# Maximum zone-centre phonon frequency without LO shift and elastic constant C13 of crystals of three elements

Listed here are 10 crystals of three elements with their maximum zone-centre phonon frequency without LO shift and elastic constant C13, all calculated at the PET-OMAD-S level using UPET.

```json
[
  {"crystal": "ZrSi4Ge5", "structure": "I-4m2", "max. phonon at Γ, no LO shift (cm⁻¹)": 392, "C13 (GPa)": 62},
  {"crystal": "Mg6TeSe5", "structure": "R3", "max. phonon at Γ, no LO shift (cm⁻¹)": 294, "C13 (GPa)": 31},
  {"crystal": "NaCu4Se3", "structure": "P4/mmm", "max. phonon at Γ, no LO shift (cm⁻¹)": 199, "C13 (GPa)": 40},
  {"crystal": "Rb3I2Br", "structure": "P4/mmm", "max. phonon at Γ, no LO shift (cm⁻¹)": 97, "C13 (GPa)": 6},
  {"crystal": "Sc3In2N5", "structure": "R-3m", "max. phonon at Γ, no LO shift (cm⁻¹)": 634, "C13 (GPa)": 96},
  {"crystal": "Ga2TeS", "structure": "R-3m", "max. phonon at Γ, no LO shift (cm⁻¹)": 157, "C13 (GPa)": 45},
  {"crystal": "ZnCuH2", "structure": "P4/mmm", "max. phonon at Γ, no LO shift (cm⁻¹)": 1147, "C13 (GPa)": 53},
  {"crystal": "SrCo2Si2", "structure": "I4/mmm", "max. phonon at Γ, no LO shift (cm⁻¹)": 400, "C13 (GPa)": 57},
  {"crystal": "LiMoSe2", "structure": "R-3m", "max. phonon at Γ, no LO shift (cm⁻¹)": 319, "C13 (GPa)": 55},
  {"crystal": "NiBiO3", "structure": "R3c", "max. phonon at Γ, no LO shift (cm⁻¹)": 544, "C13 (GPa)": 90}
]
```

On the whole, the maximum zone-centre phonon frequency without LO shift is higher where the elastic constant C13 is higher. The tendency does not hold for ZrSi4Ge5 against ZnCuH2: the elastic constant C13 is higher for ZrSi4Ge5 (62 GPa against 53 GPa), whereas its maximum zone-centre phonon frequency without LO shift is lower (392 cm⁻¹ against 1147 cm⁻¹). The maximum zone-centre phonon frequency without LO shift ranges from 97 cm⁻¹ for Rb3I2Br to 1147 cm⁻¹ for ZnCuH2.